We calculated the formation energy, density and volume per atom of 15 crystals that contain sodium with MACE-MPA-0, running MACE, and the values are set out in the table below.

| crystal | structure | formation energy (eV/atom) | density (g/cm³) | volume per atom (Å³) |
|---|---|---|---|---|
| NaSrNbBiO6 | F-43m | −2.1864 | 5.6 | 15.03 |
| Na2IrO3 | C2/m | −1.3393 | 6.7 | 11.85 |
| NaSn2BiO6 | C2/m | −1.5732 | 5.5 | 16.92 |
| Na3InSe2 | Pmmm | −0.6433 | 2.8 | 33.35 |
| NaLiNbSbS6 | R3 | −0.7076 | 3.0 | 24.57 |
| Na5Li3O4 | P-43m | −1.4222 | 2.2 | 12.61 |
| KNaHCl | I-4m2 | −1.0461 | 1.7 | 24.03 |
| NaZnSb | P4/nmm | −0.3221 | 4.6 | 25.33 |
| NaLiGeTeO6 | R3 | −1.7226 | 4.3 | 12.49 |
| Na5InS4 | P2_1/m | −1.0273 | 2.5 | 24.18 |
| Na2MgSeS | I2_12_12_1 | −1.1126 | 2.2 | 27.25 |
| BaNaSnBiO6 | F-43m | −1.7375 | 6.5 | 14.81 |
| Na2CdSi | F-43m | 0.0405 | 3.7 | 20.72 |
| Na2InSn | P6_3/mmc | −0.1434 | 3.9 | 29.46 |
| Na2SnSbCO7 | P2_1/m | −1.6740 | 3.7 | 15.53 |

Crystals with a higher formation energy tended to have a larger volume per atom as well. An exception was found in Na2CdSi and Na2MgSeS. Although the formation energy was higher for Na2CdSi (0.0405 eV/atom) than for Na2MgSeS (−1.1126 eV/atom), the volume per atom of Na2CdSi was smaller: 20.72 Å³ against 27.25 Å³. Of all the crystals listed, Na3InSe2 had the largest volume per atom and Na2IrO3 the smallest. Averaged over the 7 crystals that contain oxygen, the volume per atom came to 14.18 Å³, against 26.11 Å³ for the remaining crystals. Whether every one of these crystals could be made was not settled by such calculations. Some were known only on paper.